The table lists the minimum optical phonon frequency, Young's modulus and elastic constant C44 of 10 crystals of two elements, calculated with PET-MAD-S 1.6+D3(BJ) in UPET.

```
crystal  structure  min. optical phonon at Γ (cm⁻¹)  Young's modulus (GPa)  C44 (GPa)
RbN3        P4/mmm                            109.1                   18.1        2.0
InTe         P-6m2                             18.0                   35.8        9.8
InSe         P-6m2                             18.4                   39.4        9.4
Sb2Te3        R-3m                             51.9                   44.8       21.3
GaSe         P-6m2                             18.3                   48.7        9.1
Sb2Se3        R-3m                             53.4                   55.6       23.9
InP       wurtzite                             53.0                   77.3       24.1
MoSe2          R3m                            159.9                   79.9       16.0
HfO2      P4_2/nmc                             63.2                  188.6       21.8
AlN       wurtzite                            248.9                  314.5      118.8
```

On the whole, the elastic constant C44 increases with the Young's modulus, though the trend admits exceptions. One departure from the trend concerns GaSe and InTe. The Young's modulus is 48.7 GPa for GaSe and 35.8 GPa for InTe, while the elastic constant C44 is 9.1 GPa and 9.8 GPa respectively, so the elastic constant C44 of GaSe is lower.